This brief covers 17 crystals that contain aluminium. The volume per atom and density in the table come from my vdW-DF-C09 calculations in SIESTA. Mean atomic masses come from the chemical formulas and are not part of the computed results.

```
crystal         structure  volume per atom (Å³)  mean atomic mass (u)  density (g/cm³)
AlOs            CsCl type                 13.58                   109           13.278
AlPt                P2_13                 14.68                   111           12.563
Nb3AlNiMo3           Pmm2                 15.53                    82            8.716
AlRh            CsCl type                 13.34                    65            8.082
MnAlCo2           Heusler                 11.25                    50            7.372
Al3Ni2Rh           P4/mmm                 12.43                    50            6.707
Hf2Al2O7             C2/m                 11.93                    48            6.617
LaTa2AlO8              Cm                 14.15                    55            6.413
AlInTe2            I4/mcm                 29.49                    99            5.589
AlB5Sb6                Pm                 20.16                    68            5.571
AlGaIn2Te4           P3m1                 32.90                   105            5.279
AlGaIn2As4            R3m                 26.06                    78            4.986
Al4CuRh              Cmmm                 16.68                    46            4.551
Al3InAs4            P-43m                 24.48                    62            4.200
BaZrAl4Si3Ge           Pm                 21.00                    49            3.901
Al2TeSe            P6_3mc                 28.03                    65            3.859
CaAl2         cubic Laves                 20.97                    31            2.482
```

On the whole, a larger volume per atom mostly comes with a lower density here. Compare AlGaIn2Te4 with CaAl2: AlGaIn2Te4 has the larger volume per atom (32.90 Å³ versus 20.97 Å³), but a density (5.279 g/cm³) that is higher than that of CaAl2 (2.482 g/cm³). Although AlGaIn2Te4 has the larger volume per atom, it is denser than CaAl2 because its atoms are heavier on average: 105 u against 31 u. Density is mean atomic mass over volume per atom, so this accounts for the difference. The volume per atom is largest for AlGaIn2Te4 and smallest for MnAlCo2, at 32.90 Å³ and 11.25 Å³ respectively. The volume per atom hardly differs between AlOs (13.58 Å³) and AlRh (13.34 Å³), while the density does, at 13.278 g/cm³ against 8.082 g/cm³.

A calculation like this cannot tell me whether all of these crystals can be made. Some of them are known only on paper.